**Band gap, density and volume per atom across crystals that contain gallium**

The table lists band gap, density and volume per atom for 17 crystals that contain gallium. All values were calculated with WC in SIESTA 5.4.2.

| crystal | structure | band gap (eV) | density (g/cm³) | volume per atom (Å³) |
|---|---|---|---|---|
| GaAlP2 | P-4m2 | 1.47 | 3.2 | 20.640 |
| GaH3NF3 | Aem2 | 5.30 | 3.3 | 8.953 |
| GaSb2P3 | P-6m2 | 0.00 | 4.5 | 25.175 |
| ScGaO3 | R-3c | 2.97 | 4.7 | 11.506 |
| Al2Ga3InAs6 | P3m1 | 0.24 | 4.7 | 24.147 |
| Ga4Ag2As2SeS3 | C2 | 0.00 | 5.0 | 22.614 |
| Ga5InAs5P | Cm | 0.30 | 5.1 | 23.635 |
| Ga4SbAs3 | Amm2 | 0.00 | 5.3 | 24.607 |
| Sc4AlGa3N8 | Cm | 0.74 | 5.3 | 10.275 |
| Ga2SbAs | P3m1 | 0.00 | 5.3 | 26.160 |
| Ga3AlN4 | P-43m | 2.32 | 5.4 | 11.274 |
| Ga5Sb4As | R3m | 0.00 | 5.4 | 27.961 |
| Al2Ga3InN6 | P31m | 2.08 | 5.4 | 11.781 |
| Ga6Sb5As | Cm | 0.00 | 5.4 | 28.074 |
| ScGaN2 | P4/mmm | 0.00 | 5.6 | 10.590 |
| GaInSe2 | I4/mcm | 0.00 | 5.6 | 25.270 |
| GaBi | zinc blende | 0.00 | 7.1 | 32.435 |

The trend is negative. A larger volume per atom usually comes with a smaller band gap. Ga5InAs5P goes against this trend. Its volume per atom is larger than that of ScGaN2, 23.635 Å³ against 10.590 Å³. Yet its band gap is larger, 0.30 eV against 0.00 eV. GaBi has the largest volume per atom in the table: 32.435 Å³. GaH3NF3 has the smallest: 8.953 Å³. A mean volume per atom of 10.575 Å³ holds for the 5 crystals that contain nitrogen. The remaining ones average 24.352 Å³. With WC, calculated band gaps tend to fall below measured values.